# Table of Fermi velocity and lattice parameter c across crystals of space group P4mm that contain germanium

For 6 crystals of space group P4mm that contain germanium we calculated the Fermi velocity and lattice parameter c with PBE, using SIESTA. The results are collected in the table below.

```
crystal,mean Fermi velocity (×10⁵ m/s),c (Å)
Pd2SiGe,7.2,5.1887
Pt2SiGe,7.8,5.0930
NiIrSiGe,4.7,5.0805
NiPdSiGe,6.4,5.0768
NiPtSiGe,6.0,5.0694
CoNiSiGe,3.2,4.8613
```

The lattice parameter c spans a range from 4.8613 Å for CoNiSiGe up to 5.1887 Å for Pd2SiGe. The table shows a positive tendency between Fermi velocity and lattice parameter c. A higher Fermi velocity mostly comes with a larger lattice parameter c. Pt2SiGe and Pd2SiGe go against this tendency. The Fermi velocity of Pt2SiGe (7.8 ×10⁵ m/s) is higher than that of Pd2SiGe (7.2 ×10⁵ m/s), yet its lattice parameter c (5.0930 Å) is smaller than the lattice parameter c of Pd2SiGe (5.1887 Å).